The table below holds the maximum atomic spin moments of 13 crystals that contain manganese, obtained from WC calculations performed in SIESTA. The crystal structures were relaxed beforehand with PBEsol. The mean atomic mass is not a calculated result but follows from the chemical formula.

```
crystal,max. spin moment of an atom (μB),mean atomic mass (u)
MnO (R-3m),4.35,35.5
MnZnTe2 (P-4m2),4.39,93.9
LiMn4AlSe8 (F-43m),3.60,63.2
MnFe3Pt2 (P4/mmm),3.04,102.1
Na2VMn3O8 (R-3m),2.80,27.8
KMnCuS2 (I-4m2),4.27,44.3
ScMnCo (Imma),1.00,52.9
MnInGe (P4/nmm),2.49,80.8
Y3MnB7 (Cmcm),0.38,36.1
Y2MnCoPb2 (P-4m2),3.39,117.7
La2MnCoPb2 (P-4m2),3.53,134.3
BaMnO3 (P6_3mc),2.70,48.1
MnZn4 (Im-3m),2.78,63.3
```

Knowing the mean atomic mass of a crystal in this table says little about its maximum atomic spin moment. With similar mean atomic masses of 35.5 u and 36.1 u, MnO and Y3MnB7 still differ markedly in maximum atomic spin moment: 4.35 μB against 0.38 μB. At the extremes of maximum atomic spin moment lie MnZnTe2, with 4.39 μB, and Y3MnB7, with 0.38 μB.

These results say nothing about the synthesis of the crystals, and several of them exist only as computed structures.